For 11 crystals that contain antimony, the volume per atom and estimated Vickers hardness were computed at the PET-OMat-S+D3(BJ) level with UPET. The values are given in the table.

```
crystal	volume per atom (Å³)	estimated Vickers hardness (GPa)
In3SbAs2 (Cm)	30.7	3.32
Al3In3Sb2As3P (P31m)	27.0	4.20
Al5Ga3Sb8 (Cm)	29.0	4.34
AlGa4Sb5 (R3m)	28.9	4.48
Al2In3SbP4 (Cm)	24.7	4.70
Al4GaInSb2As4 (Cm)	25.6	4.91
Al5Ga3Sb3As5 (Cm)	25.1	5.20
Ga3BSbAs3 (Cm)	21.8	5.66
Al6SbAs3P2 (Cm)	22.8	5.80
Ga5Sb2AsP2 (P1)	23.8	5.84
B6SbP5 (P31m)	12.3	21.43
```

The calculations placed In3SbAs2 at the top of the range in volume per atom, with 30.7 Å³, and B6SbP5 at the bottom, with 12.3 Å³. A higher estimated Vickers hardness was, as a rule, accompanied by a smaller volume per atom. The comparison of Ga5Sb2AsP2 with Ga3BSbAs3 ran counter to this: an estimated Vickers hardness of 5.84 GPa against 5.66 GPa came with a volume per atom of 23.8 Å³ against 21.8 Å³, so the volume per atom of Ga5Sb2AsP2 was larger. Grouping the crystals showed a mean volume per atom of 22.1 Å³ for the 5 that contain phosphorus, against 26.9 Å³ for all others.